Computed density of states near the Fermi level, formation energy and density for a set of crystals of four elements

Listed here are 13 crystals of four elements together with their density of states near the Fermi level, formation energy and density, as calculated in SIESTA at the LDA level.

| crystal | structure | DOS within 0.2 eV of the Fermi level (states/eV per atom) | formation energy (eV/atom) | density (g/cm³) |
|---|---|---|---|---|
| NbWTeS3 | P3m1 | 0.46 | -0.9048 | 7.192 |
| Ti3TaSi3Ge | Pm | 0.46 | -0.7220 | 6.840 |
| Pt2Ir2SiGe3 | Pm | 0.15 | -0.4857 | 13.882 |
| In3AsPN | P3m1 | 0.11 | -0.0736 | 5.714 |
| NaGaTeSe | P-6m2 | 0.99 | -0.1925 | 4.282 |
| CoPd3Si3Ge | Pm | 0.28 | -0.5642 | 8.039 |
| Ca2TiRuO6 | Pmm2 | 0.33 | -2.9303 | 4.840 |
| AlGa4As3N2 | R3m | 0.07 | -0.3497 | 5.313 |
| Ca2Zr2Te3Se3 | Amm2 | 0.20 | -1.1905 | 4.942 |
| Ga4InAs2N3 | R3m | 0.11 | -0.3178 | 6.025 |
| Ni3Mo3SiGe2 | P-6 | 0.82 | -0.3211 | 9.198 |
| PdPtSiGe | Pmn2_1 | 0.23 | -0.5550 | 11.033 |
| ZrTi2PdSi4 | Pmmm | 0.63 | -0.5658 | 5.756 |

No clear trend links the formation energy to the density among these crystals.